This table gives the longitudinal speed of sound, formation energy, density and shear modulus of 13 crystals of three elements, as obtained from PET-MAD-S 1.6 calculations carried out in UPET.

```
crystal      structure  longitudinal speed of sound (km/s)  formation energy (eV/atom)  density (g/cm³)  shear modulus (GPa)
HfPtGe    half-Heusler                                 4.2                      -1.060           12.919                54.91
YGaN2            P-4m2                                 6.1                      -1.006            5.322                42.80
TiAlRu2        Heusler                                 6.2                      -0.873            8.292                97.51
Hf3Nb5C8          Amm2                                 7.2                      -0.871            9.793               182.10
SnPb2S4           Ama2                                 2.7                      -0.595            5.818                10.39
InAuPd2          P-3m1                                 3.6                      -0.260           12.617                34.29
TaNb5Sb6            Cm                                 4.5                      -0.164            8.906                50.36
InIrAs    half-Heusler                                 3.7                      -0.141           10.770                15.40
Nb6AlIn           Pm-3                                 4.9                      -0.139            7.983                45.29
MgCuAg            Imma                                 4.5                      -0.077            6.548                38.69
Mg4AlIn3          R-3m                                 4.2                      -0.071            4.471                22.24
InAuSn2         P4/mmm                                 2.8                       0.116            9.680                 9.32
GePb6C5             R3                                 3.7                       1.302            9.114                40.81
```

Of all entries, Hf3Nb5C8 shows the highest longitudinal speed of sound, at 7.2 km/s, while SnPb2S4 shows the lowest longitudinal speed of sound, at 2.7 km/s. In most cases, a higher shear modulus goes together with a higher longitudinal speed of sound. The trend does not hold for HfPtGe and YGaN2. Although HfPtGe has the higher shear modulus of the two (54.91 GPa against 42.80 GPa), its longitudinal speed of sound is lower than that of YGaN2 (4.2 km/s against 6.1 km/s). For the 3 crystals that contain niobium, the mean longitudinal speed of sound comes to 5.5 km/s. The other crystals give a mean of 4.2 km/s.